# Table of net spin moment per atom, volume per atom and formation energy for crystals that contain tantalum

We calculated the net spin moment per atom, volume per atom and formation energy of 10 crystals that contain tantalum with PBE+U in VASP. The results are collected in the table below. The mean atomic mass follows from the chemical formula alone, so it is not a calculated result. Keep in mind that a calculated crystal is not necessarily one that can be made. Some of the crystals here exist only on paper.

| crystal | structure | net moment per atom (μB) | volume per atom (Å³) | mean atomic mass (u) | formation energy (eV/atom) |
|---|---|---|---|---|---|
| Ta2FePb3O9 | Cm | 0.267 | 14.1 | 79 | −2.40 |
| Ta6CrAg2O18 | C2/m | 0.074 | 15.3 | 61 | −2.81 |
| CsTa3Co2O10 | P4/mmm | 0.375 | 14.9 | 60 | −2.51 |
| Sr3TaCoO7 | Aea2 | 0.000 | 14.0 | 51 | −2.95 |
| Ta2Mn3O8 | C2/c | 0.000 | 13.6 | 50 | −2.77 |
| Ta2Zn2Cr2O9 | C2 | 0.533 | 11.8 | 49 | −2.51 |
| Sr5Ta2V2O15 | P-3m1 | 0.000 | 13.0 | 48 | −3.13 |
| TaNbMn2O7 | Cmc2_1 | 0.000 | 12.8 | 45 | −2.70 |
| RbTaCr3O9 | Pmn2_1 | 0.429 | 12.9 | 40 | −2.36 |
| Li4TaFe3O8 | P2 | 0.312 | 9.9 | 32 | −2.27 |

Split the table in two groups. The 3 crystals that contain chromium have a mean net spin moment per atom of 0.345 μB, and all others have a mean of 0.136 μB. When the crystals are compared by formation energy, those with a higher formation energy mostly also have a larger net spin moment per atom. Li4TaFe3O8 and Ta2Zn2Cr2O9 do not follow this tendency. Li4TaFe3O8 has the higher formation energy (−2.27 eV/atom against −2.51 eV/atom), but its net spin moment per atom is smaller (0.312 μB against 0.533 μB). TaNbMn2O7 and Ta6CrAg2O18 break the tendency too. The formation energy of TaNbMn2O7 is higher, at −2.70 eV/atom compared with −2.81 eV/atom for Ta6CrAg2O18, but its net spin moment per atom is smaller, at 0.000 μB compared with 0.074 μB.